Films that contain nickel: surface energy, work function and mean nearest-neighbour distance

Each of the 10 films that contain nickel below appears with its surface energy, work function and mean nearest-neighbour distance. The values come from calculations with PBEsol in the unnamed code.

| crystal | crystal structure | film | surface energy (J/m²) | work function (eV) | mean nearest-neighbour distance (Å) |
|---|---|---|---|---|---|
| NiIr2Si6(100) | I4/mmm | 3.9 Å | 1.58 | 4.79 | 2.34 |
| NiPtSiGe(100) | Pmn2_1 | 3.5 Å | 1.37 | 4.83 | 2.36 |
| Ni4Mo(100) | I4/m | 5.7 Å | 3.25 | 4.94 | 2.39 |
| Al6NiPt3(11-20) | P3m1 | 8.3 Å | 1.65 | 4.81 | 2.48 |
| Ni3Ag2Sn2(010) | Cm | 6.0 Å | 1.22 | 4.52 | 2.49 |
| Al2NiPt(100) | I4/mmm | 4.1 Å | 1.66 | 4.85 | 2.49 |
| NiRu(110) | P4/mmm | 10.9 Å | 2.97 | 5.02 | 2.50 |
| NiPd2RuGe2(001) | P-4m2 | 6.4 Å | 1.40 | 4.79 | 2.53 |
| InNiAg(100) | I4mm | 4.7 Å | 1.37 | 4.38 | 2.60 |
| NiAg2Sn(100) | Pmn2_1 | 4.6 Å | 0.92 | 4.43 | 2.64 |

Of all entries, Ni4Mo(100) shows the highest surface energy (3.25 J/m²), while NiAg2Sn(100) shows the lowest (0.92 J/m²). The table shows a tendency for the surface energy to increase along with the work function. Compare NiPtSiGe(100) with NiIr2Si6(100): the work function of NiPtSiGe(100), 4.83 eV, exceeds that of NiIr2Si6(100), 4.79 eV, yet the surface energy of NiPtSiGe(100), 1.37 J/m², is lower than the 1.58 J/m² of NiIr2Si6(100). A mean surface energy of 1.17 J/m² characterizes the 3 crystals that contain silver, while the remaining crystals average 1.98 J/m².